**Calculated electron affinity and band gap of films that contain nitrogen**

This table holds calculated electron affinity and band gap for 6 films that contain nitrogen, obtained with LDA in GPAW 26.7.0. Before these calculations, the crystal structures were relaxed with PBEsol.

| crystal | crystal structure | film | electron affinity (eV) | band gap (eV) |
|---|---|---|---|---|
| ZnGeN2(010) | Pna2_1 | 9.6 Å | 4.70 | 1.7 |
| SiGeN2O(010) | Cc | 5.6 Å | 4.30 | 2.2 |
| Sc2Al3B5N10(11-20) | – | 7 Å, Sc at the surface | 1.55 | 1.9 |
| AlBAsN(010) | Cm | 6.6 Å | 4.14 | 0.9 |
| B10Sb2P3N5(11-20) | – | 7 Å, Sb at the surface | 4.30 | 0.4 |
| MgGeN2(11-20) | P3m1 | 9.6 Å | 4.28 | 0.8 |

Of all entries, the band gap was largest for SiGeN2O(010) (2.2 eV) and smallest for B10Sb2P3N5(11-20) (0.4 eV). We saw no clear link between the band gap and the electron affinity of these crystals.